Logged here are 8 crystals that contain niobium with their Fermi velocities, computed at the optB88-vdW level using SIESTA. The geometries used here come from an earlier relaxation with PBEsol. Mean atomic masses are worked out from the formulae alone and are not part of the computed results.

\begin{tabular}{lrrr}
\hline
crystal & structure & mean Fermi velocity (×10⁵ m/s) & mean atomic mass (u) \\
\hline
NbWMo & Fmm2 & 8.113 & 124.2 \\
TiNbC2 & P4/mmm & 6.336 & 41.2 \\
TiNbSi2 & Immm & 5.279 & 49.2 \\
Nb2CN & P3m1 & 3.667 & 53.0 \\
TiNbRu2 & Heusler & 3.367 & 85.7 \\
TaNbAsP & Imm2 & 3.252 & 94.9 \\
NbCo & WC type & 3.218 & 75.9 \\
NbNiSi & half-Heusler & 3.060 & 59.9 \\
\hline
\end{tabular}

In this table there is no clear relation between mean atomic mass and Fermi velocity. For Fermi velocity, the extremes are NbWMo at 8.113 ×10⁵ m/s and NbNiSi at 3.060 ×10⁵ m/s, the former being the highest and the latter the lowest in the set.